Calculated values of density and mean nearest-neighbour distance are given for 10 crystals of space group Pm. The calculations used r2SCAN+rVV10 in VASP 6.6.1.

```
crystal       density (g/cm³)  mean nearest-neighbour distance (Å)
Pb8Te3Se4S                8.0                                3.028
Pb4TeSe2S                 7.9                                2.949
In3Ge2BiTe8               6.6                                2.912
Ti4Te7Se                  5.8                                2.734
GeSnTeSe                  5.9                                2.704
Sn4Te2Se3S3               5.5                                2.690
Ge4Se3S                   5.0                                2.509
Mo4TeSe3S4                6.0                                2.458
Si4Ge11Sn                 4.7                                2.415
Sn4Te2Se3SO2              5.4                                2.412
```

On the whole, the density rises with the mean nearest-neighbour distance. Ti4Te7Se and Mo4TeSe3S4 run against this: Ti4Te7Se has the larger mean nearest-neighbour distance (2.734 Å against 2.458 Å), yet its density is lower, 5.8 g/cm³ against 6.0 g/cm³. Pb8Te3Se4S has the largest mean nearest-neighbour distance (3.028 Å), while Sn4Te2Se3SO2 has the smallest mean nearest-neighbour distance (2.412 Å).